Sheets that contain chlorine: calculated band gap, mean nearest-neighbour distance and ionisation energy

The values in the table below are the band gap, mean nearest-neighbour distance and ionisation energy of 7 sheets that contain chlorine, calculated with r2SCAN using VASP.

| crystal | band gap (eV) | mean nearest-neighbour distance (Å) | ionisation energy (eV) |
|---|---|---|---|
| CaMg2Cl6 | 6.2 | 2.525 | 8.619 |
| CdCl2 | 4.7 | 2.652 | 8.389 |
| ScFeCl6 | 1.6 | 2.405 | 8.053 |
| BiCl3 | 3.8 | 2.734 | 8.030 |
| CuBrCl | 0.6 | 2.323 | 6.711 |
| NbS2Cl2 | 2.0 | 2.327 | 5.914 |
| TiCrCl6 | 0.6 | 2.366 | 5.765 |

No crystal in the table has an ionisation energy above that of CaMg2Cl6, which is 8.619 eV, or below that of TiCrCl6, which is 5.765 eV. The band gap follows the ionisation energy fairly well, in the sense that crystals whose ionisation energy is higher mostly have a larger band gap too. An example that does not follow the pattern is ScFeCl6, whose ionisation energy of 8.053 eV exceeds the 8.030 eV of BiCl3, while the band gap of ScFeCl6 (1.6 eV) is smaller than that of BiCl3 (3.8 eV).